## Calculated maximum shift of a host atom and defect formation energy of point defects in crystals that contain silver

For 14 point defects in crystals that contain silver, the maximum shift of a host atom and defect formation energy were calculated with PBE, using the unnamed plane-wave code, and are collected in the table that follows.

| crystal | crystal structure | defect | max. shift of a host atom (Å) | defect formation energy (eV) |
|---|---|---|---|---|
| AgI | I-4m2 | Li interstitial, +3% biaxial strain in the (001) plane, cell of 33 atoms | 2.76 | −0.29 |
| GaInAg9Bi | P3m1 | Ag interstitial, cell of 37 atoms | 2.50 | 0.73 |
| CaAg4Bi2 | R-3m | Bi interstitial, cell of 29 atoms | 2.00 | 1.49 |
| AgP2 | P2_1/c | P interstitial, cell of 25 atoms | 1.52 | 2.46 |
| Ba2NaCu2AgO4 | P-1 | Cu vacancy (8-fold site), cell of 29 atoms | 0.70 | 1.17 |
| SrCdAg4O4 | C2 | O vacancy (4-fold site), cell of 29 atoms | 0.42 | 1.93 |
| LaAgO2 | P6_3/mmc | O vacancy, cell of 31 atoms | 0.40 | 4.16 |
| InAgSe2 | I-42d | Cu interstitial, cell of 33 atoms | 0.21 | 1.33 |
| ScAgO2 | P6_3/mmc | Sc vacancy, cell of 31 atoms | 0.20 | 12.20 |
| Li4CuAgBi2 | R3m | Li-on-Ag antisite, cell of 32 atoms | 0.12 | −0.68 |
| Na2AgBi3S6 | C2/m | Ag-on-Na antisite, cell of 24 atoms | 0.09 | 2.15 |
| AgAu7 | Fm-3m | Au vacancy (next to 12 Au), cell of 31 atoms | 0.06 | 0.46 |
| LiAg | P3m1 | Ag vacancy (site 1 of 2), cell of 35 atoms | 0.05 | 0.93 |
| Ag | fcc | Ag vacancy, cell of 26 atoms | 0.03 | 0.87 |

No consistent connection between the defect formation energy and the maximum shift of a host atom can be discerned in these data. Of the crystals in the table, the Li interstitial in AgI has the largest maximum shift of a host atom, at 2.76 Å, and the Ag vacancy in Ag the smallest, at 0.03 Å.

Here the defects are neutral, and the atoms added or removed are exchanged with the pure elements.